For 9 crystals of the Cu3Au type, the lattice parameter a and formation energy were calculated with PET-OMat-S in UPET 0.3.1, and the results are collected in the following table.

```
crystal,a (Å),formation energy (eV/atom)
V3Ge,3.796,-0.22
FeRu3,3.738,0.16
GaFe3,3.655,-0.12
Ta3Ge,4.111,-0.06
ThSn3,4.765,-0.46
Ti3Cu,3.973,0.00
Mn3Si,3.600,-0.31
Pd3Ru,3.904,0.20
Co3Ir,3.618,0.05
```

Within this set of crystals, the lattice parameter a shows no evident dependence on the formation energy.